Computed density, volume per atom and lattice parameter b across crystals of space group Immm that contain cadmium

For 11 crystals of space group Immm that contain cadmium, the density, volume per atom and lattice parameter b were calculated in UPET at the PET-MAD-S 1.6 level and are listed below. Unlike the other columns, the mean atomic mass is taken from the formula rather than calculated.

```
crystal	density (g/cm³)	mean atomic mass (u)	volume per atom (Å³)	b (Å)
ZnCd2F6	6.16	44.9	12.114	5.2776
Cd2HgF6	7.42	59.9	13.404	5.4462
Cd5SeS4	6.16	76.9	20.731	5.5025
Cd3Se2S	6.63	87.9	22.000	5.6091
Cd7Se5S2	6.68	89.0	22.132	5.6193
Cd5Se4S	6.76	91.0	22.366	5.6379
InCd3	8.03	113.0	23.379	5.7326
Rb2CdICl3	3.37	73.8	36.336	5.7985
Cd3TeSe2	6.97	103.8	24.722	5.8426
Rb2CdI3Cl	4.05	99.9	40.969	5.8594
CdPb2S3	7.03	103.8	24.519	5.8959
```

Crystals with a larger volume per atom mostly have a larger lattice parameter b as well, though not in every case. Compare Rb2CdICl3 with CdPb2S3. The volume per atom of Rb2CdICl3 is larger (36.336 Å³ against 24.519 Å³), yet its lattice parameter b (5.7985 Å) is smaller than that of CdPb2S3 (5.8959 Å). Of all entries, CdPb2S3 has the largest lattice parameter b at 5.8959 Å, while ZnCd2F6 has the smallest at 5.2776 Å.